**Computed band gap, electron affinity and ionisation energy across a set of single layers that contain selenium**

The table below lists the band gap, electron affinity and ionisation energy of 7 single layers that contain selenium, all calculated with PBE+D3(BJ) in VASP.

| crystal | band gap (eV) | electron affinity (eV) | ionisation energy (eV) |
|---|---|---|---|
| ZrSn3Se8 | 0.233 | 5.7 | 5.935 |
| ZrHfSe4 | 0.391 | 5.1 | 5.484 |
| ZnBi2Se4 | 0.849 | 4.7 | 5.547 |
| Bi4Te3Se3 | 0.967 | 4.6 | 5.579 |
| PtSe2 | 1.345 | 4.3 | 5.646 |
| Sc2CdSe4 | 1.306 | 4.1 | 5.429 |
| Ga3SeS2 | 2.216 | 3.8 | 6.028 |

There is a general tendency for the band gap to be smaller where the electron affinity is larger. This does not hold for PtSe2 compared with Sc2CdSe4. With a larger electron affinity, 4.3 eV versus 4.1 eV, PtSe2 nonetheless has a larger band gap, 1.345 eV versus 1.306 eV. Across the table, the band gap ranges from 0.233 eV for ZrSn3Se8 to 2.216 eV for Ga3SeS2.